# Point defects in crystals that contain copper: defect formation energy, outward shift of the neighbours and maximum shift of a host atom

The table below lists the defect formation energy, outward shift of the neighbours and maximum shift of a host atom of 15 point defects in crystals that contain copper, all of which I calculated with PET-MAD-S 1.6 in UPET 0.3.1.

| crystal | crystal structure | defect | defect formation energy (eV) | mean outward shift of neighbours (Å) | max. shift of a host atom (Å) |
|---|---|---|---|---|---|
| MgZrCu2C2 | P4/mmm | Mg-on-Zr antisite, cell of 24 atoms | 2.6 | 0.0 | 0.033 |
| CuPd3 | I4/mmm | Pd-on-Cu antisite, cell of 32 atoms | 0.0 | 0.0 | 0.036 |
| Al7Cu | P2/m | Al vacancy (site 4 of 5), cell of 31 atoms | 0.7 | 0.0 | 0.054 |
| AlCu | R-3m | Al vacancy, cell of 31 atoms | 1.1 | 0.0 | 0.062 |
| BaCuAs | P6_3/mmc | Ba vacancy, cell of 23 atoms | 3.8 | 0.0 | 0.077 |
| Hf10CuSn7 | P-31m | Sn-on-Hf antisite (14-fold site), cell of 36 atoms | 1.6 | 0.0 | 0.105 |
| CuAuSn2 | R3 | Cu vacancy (site 1 of 3), cell of 23 atoms | 0.3 | 0.0 | 0.107 |
| Ca3Zn2Cu2P4 | P-3m1 | Zn-on-Ca antisite (next to 6 Cu and 6 P), cell of 33 atoms | 3.5 | -0.1 | 0.132 |
| CuS | P6_3/mmc | Cu vacancy (4-fold site), cell of 35 atoms | 1.0 | 0.0 | 0.147 |
| NaCuSe | P4/nmm | Cu vacancy, cell of 23 atoms | -0.1 | 0.0 | 0.160 |
| Al3Cu2 | P-3m1 | Cu vacancy, cell of 29 atoms | 0.5 | -0.1 | 0.161 |
| MgCu2 | cubic Laves | Mg vacancy, cell of 23 atoms | 1.4 | 0.0 | 0.216 |
| Cu2ZnSnS4 | I-4 | S-on-Sn antisite, cell of 32 atoms | 3.2 | 0.0 | 0.249 |
| SrCuSb | P6_3/mmc | Sb-on-Cu antisite, cell of 24 atoms | 1.2 | 0.3 | 0.322 |
| Al3InCu2 | Fmm2 | Cu-on-Al antisite (15-fold site), cell of 36 atoms | 0.2 | 0.0 | 0.377 |

No crystal here exceeds the defect formation energy of the Ba vacancy in BaCuAs, which is 3.8 eV, and none falls below that of the Cu vacancy in NaCuSe, which is -0.1 eV. Knowing the maximum shift of a host atom of a crystal in this table tells little about its defect formation energy. The defect energies are for neutral defects, with atoms exchanged with the pure elements.